### Computed minimum direct gap and ionisation energy for films that contain silicon

For 11 films that contain silicon, the following table gives the minimum direct gap and ionisation energy as calculated with RPBE in SIESTA 5.4.2. The crystal structures had been relaxed beforehand with PBE.

| crystal | crystal structure | film | minimum direct gap (eV) | ionisation energy (eV) |
|---|---|---|---|---|
| HfSiO4(001) | I4_1/a | 5.3 Å | 4.577 | 7.142 |
| ZrSiO4(110) | I4_1/amd | 9.4 Å | 4.276 | 7.577 |
| Sc2TiSiO7(010) | Cm | 8.8 Å | 3.818 | 6.068 |
| Si2N2O(110) | Cmc2_1 | 4.7 Å | 3.516 | 6.682 |
| SiO2(100) | C222_1 | 8.8 Å | 2.625 | 7.018 |
| SiGe(11-20) | P3m1 | 7.9 Å, H-capped | 1.391 | 4.552 |
| Si3Ge2Sn(11-20) | P3m1 | 8.1 Å, H-capped | 1.308 | 4.522 |
| ZnSiN2(11-20) | P3m1 | 7.7 Å | 1.129 | 4.910 |
| TiSiC2(11-20) | P6_3mc | 6.4 Å | 0.963 | 3.739 |
| SiGeN2O(010) | Cm | 4.5 Å | 0.731 | 6.061 |
| SnSiO4(100) | Pmn2_1 | 9.0 Å | 0.215 | 6.006 |

Of all the crystals in the table, ZrSiO4(110) has the highest ionisation energy at 7.577 eV, while TiSiC2(11-20) has the lowest ionisation energy at 3.739 eV. As a rule of thumb, the minimum direct gap tends to be larger where the ionisation energy is higher. There are exceptions. Not every crystal fits, though. SiGeN2O(010) has a higher ionisation energy than SiGe(11-20) (6.061 eV against 4.552 eV), yet a smaller minimum direct gap (0.731 eV against 1.391 eV). The mean ionisation energy is 6.651 eV among the 7 crystals that contain oxygen, compared with 4.431 eV among the rest.